The table holds calculated band gaps of 12 crystals of 5 elements. Method: PBEsol. Program: GPAW. The crystal structures were relaxed beforehand with PBE, a different method. The mean atomic mass is not a calculated result. It follows from the formula.

```
crystal               mean atomic mass (u)  band gap (eV)
NaLiTaNbO6 (C2)                         40          3.665
ScAl2GaIn2N6 (Cm)                       40          1.472
YMn6SiGe2Sn3 (P-6m2)                    73          0.000
Al3GaIn2P3N3 (Cm)                       43          0.771
Al2In2SbAs2P (Pm)                       73          0.245
ZrTiSiSnO8 (P-1)                        34          1.627
AlGaIn2As2N2 (Pm)                       63          0.000
Zn3Be2Te3SeS (Pm)                       71          0.563
CsRbSnBr2Cl4 (I-4m2)                    71          1.917
LuNbSiGeO8 (I-4m2)                      41          2.808
SrNbCrSnO6 (F-43m)                      45          0.565
KBe2BO3F2 (R32)                         17          5.955
```

Zn3Be2Te3SeS and SrNbCrSnO6 have nearly the same band gap, 0.563 eV and 0.565 eV. Their mean atomic mass differs clearly: 71 u against 45 u. Sorted by band gap, the crystals show a mostly falling mean atomic mass. A crystal with a larger band gap usually has a lower mean atomic mass. CsRbSnBr2Cl4 does not follow this. Its band gap is larger than that of Al3GaIn2P3N3, 1.917 eV against 0.771 eV. Yet its mean atomic mass is higher: 71 u against 43 u. LuNbSiGeO8 and ZrTiSiSnO8 form a further exception. LuNbSiGeO8 has the larger band gap (2.808 eV, with 1.627 eV for ZrTiSiSnO8). Its mean atomic mass is nevertheless higher (41 u, with 34 u for ZrTiSiSnO8). Of the crystals in the table, 5 contain oxygen. Mean band gap of this group: 2.924 eV. Mean band gap of the others: 0.710 eV.